Formation energy and effective electron mass computed for crystals of space group P3m1

Calculations with HSE06 in VASP give the formation energy and effective electron mass of the 18 crystals of space group P3m1 shown in the table.

<table>
<tr><th>crystal</th><th>formation energy (eV/atom)</th><th>electron mass (mₑ)</th></tr>
<tr><td>Ti3SiO8</td><td>-3.131</td><td>1.23</td></tr>
<tr><td>Si3SnO8</td><td>-2.494</td><td>0.74</td></tr>
<tr><td>Mg2ZnCdO4</td><td>-1.989</td><td>0.34</td></tr>
<tr><td>SiSn3O8</td><td>-1.669</td><td>0.40</td></tr>
<tr><td>CaMg2AsP</td><td>-1.074</td><td>0.37</td></tr>
<tr><td>Al2PN</td><td>-0.769</td><td>0.22</td></tr>
<tr><td>Mg2CdHgTe4</td><td>-0.727</td><td>0.11</td></tr>
<tr><td>Al5InP6</td><td>-0.640</td><td>0.40</td></tr>
<tr><td>MgZn2BeTe4</td><td>-0.638</td><td>0.16</td></tr>
<tr><td>MgBeCd2Te4</td><td>-0.597</td><td>0.15</td></tr>
<tr><td>Al6SbAs4P</td><td>-0.557</td><td>0.38</td></tr>
<tr><td>MgHg2Te3</td><td>-0.524</td><td>0.05</td></tr>
<tr><td>MgBeHg2Te4</td><td>-0.438</td><td>0.09</td></tr>
<tr><td>RbGaSbH</td><td>-0.380</td><td>0.09</td></tr>
<tr><td>GaInP2</td><td>-0.371</td><td>0.19</td></tr>
<tr><td>AlAgTe2</td><td>-0.356</td><td>0.22</td></tr>
<tr><td>HgPbSeS</td><td>-0.287</td><td>0.19</td></tr>
<tr><td>Al3Ga2InSb6</td><td>-0.243</td><td>0.08</td></tr>
</table>

The formation energy is highest for Al3Ga2InSb6 and lowest for Ti3SiO8, at -0.243 eV/atom and -3.131 eV/atom respectively. As a rule, though not without exception, a crystal with a higher formation energy has a smaller effective electron mass. An exception: AlAgTe2 has a higher formation energy than Mg2CdHgTe4 (-0.356 eV/atom and -0.727 eV/atom), but the effective electron mass of AlAgTe2, 0.22 mₑ, is larger than that of Mg2CdHgTe4, 0.11 mₑ. Of the crystals in the table, 3 contain silicon. Their mean formation energy is -2.431 eV/atom, against -0.639 eV/atom for the others.